Using SevenNet and SevenNet-l3i5+D3(BJ), we determined the substitution energy, change in volume per atom and distance to the site's neighbours of 14 point defects in crystals that contain silicon. The table summarizes these results.

```
crystal,crystal structure,defect,substitution energy (eV),change in volume (%),mean distance to neighbours (Å)
Si5SnC6,Cm,"Al-doped, cell of 48 atoms",-2.0,-1.3,1.982
CrSiTe3,R-3,"Bi-doped, cell of 30 atoms",0.4,1.5,2.957
Si2SnC3,Imm2,"P-doped, cell of 30 atoms",0.5,3.4,2.197
Si3Ge3N8,P-6,"Al-doped, cell of 28 atoms",1.3,2.1,1.848
BaSi6N8,Imm2,"S-doped, cell of 30 atoms",1.3,3.1,2.115
SiC,P6_3mc,"B-doped, cell of 32 atoms",1.8,1.1,1.963
Ge2SiN4,I-42d,"Sb-doped, cell of 28 atoms",2.5,3.1,2.055
SiSn3O8,Cmmm,"Cl-doped, cell of 24 atoms",3.3,8.5,2.387
Si2N2O,Cmc2_1,"S-doped, cell of 30 atoms",3.5,2.3,2.148
Si3N4,P31c,"C-doped, cell of 28 atoms",3.9,0.9,1.796
Si2GeSnO8,Cmmm,"Bi-doped, cell of 48 atoms",4.1,3.5,2.144
SiO2,P1,"Sn-doped, cell of 48 atoms",4.8,2.2,1.941
SrSiO3,P-1,"H-doped, cell of 30 atoms",5.7,1.1,1.527
TiSi3O8,Immm,"P-doped, cell of 36 atoms",8.5,16.2,2.207
```

Across the table, the distance to the site's neighbours and the change in volume per atom mostly increased together. The tendency did not hold for Bi-doped CrSiTe3 compared with Bi-doped Si2GeSnO8: with a larger distance to the site's neighbours (2.957 Å against 2.144 Å), Bi-doped CrSiTe3 had a smaller change in volume per atom, 1.5 % against 3.5 %. Despite a similar distance to the site's neighbours, 2.197 Å for P-doped Si2SnC3 and 2.207 Å for P-doped TiSi3O8, their change in volume per atom differed markedly, at 3.4 % and 16.2 %. For the 6 crystals that contain oxygen, the mean change in volume per atom came to 5.6 %. For the remaining crystals it came to 1.7 %. Defect energies were computed for neutral defects, taking the pure elements as the reservoir for exchanged atoms.